Sheets that contain selenium, calculated minimum direct gap and ionisation energy

This page collects calculated minimum direct gap and ionisation energy for 17 sheets that contain selenium. The calculations used rVV10 in the unnamed code.

| crystal | form | minimum direct gap (eV) | ionisation energy (eV) |
|---|---|---|---|
| Hf2TiSe4S2 | single layer | 0.22 | 5.67 |
| Sc4Te5Se | single layer | 0.42 | 5.36 |
| BiSbTeSe2 | parallel, Se over Bi | 0.64 | 5.61 |
| Sn3Se3S | single layer | 0.74 | 5.12 |
| GeSnSb4Se8 | single layer | 0.77 | 5.46 |
| BiSe2 | 3 layers | 0.78 | 5.00 |
| PtSe2 | 2 layers | 0.86 | 5.16 |
| In2SeS | 2 layers | 0.94 | 5.82 |
| GaAsP2Se6 | 2 layers | 0.97 | 5.22 |
| PtSnSe4 | single layer | 1.10 | 5.60 |
| MoTeSe | single layer | 1.22 | 5.13 |
| Ag2WSe4 | 2 layers | 1.31 | 5.27 |
| ZrHf2Se4S2 | 2 layers | 1.33 | 5.85 |
| SbSe2 | single layer | 1.35 | 5.25 |
| MoSe2 | single layer | 1.40 | 5.45 |
| HfSe2 | 2 layers | 1.42 | 5.66 |
| MgPSe3 | 2 layers | 1.92 | 6.05 |

Of all entries, MgPSe3 has the largest minimum direct gap, 1.92 eV. Hf2TiSe4S2 has the smallest one, 0.22 eV. Knowing the minimum direct gap tells little about the ionisation energy here.